## Crystals of space group P4/nmm: volume per atom and basal-plane product of resistivity and mean free path

The following table covers 11 crystals of space group P4/nmm. Their volume per atom and basal-plane product of resistivity and mean free path are not measured values but results of r2SCAN calculations that I carried out with the unnamed code.

```
crystal  volume per atom (Å³)  basal-plane product of resistivity and mean free path (×10⁻¹⁶ Ω m²)
NaMgGe                   23.6                                                               14.546
NaAlSi                   20.6                                                               57.166
NbGeSb                   19.1                                                               42.371
ZrTiGe                   18.5                                                               12.457
HfTiGe                   18.3                                                               10.783
ZrTaSi                   18.1                                                               13.709
TaW                      16.8                                                                6.979
TiRuGe                   16.1                                                               20.177
TiTaCu                   15.5                                                                6.132
TaSiGe                   15.3                                                               12.058
TiCuW                    14.6                                                                9.999
```

The table shows a general trend of larger volumes per atom in crystals with larger basal-plane products of resistivity and mean free path. The tendency does not hold for TiRuGe and ZrTiGe. The basal-plane product of resistivity and mean free path is 20.177 ×10⁻¹⁶ Ω m² for TiRuGe and 12.457 ×10⁻¹⁶ Ω m² for ZrTiGe, so it is larger for TiRuGe, whereas the volume per atom of TiRuGe (16.1 Å³) is smaller than that of ZrTiGe (18.5 Å³).

NaMgGe has the largest volume per atom in the table, at 23.6 Å³, while TiCuW has the smallest, at 14.6 Å³. Taking the 5 crystals that contain titanium as a group, I obtain a mean volume per atom of 16.6 Å³, against 18.9 Å³ for all other entries.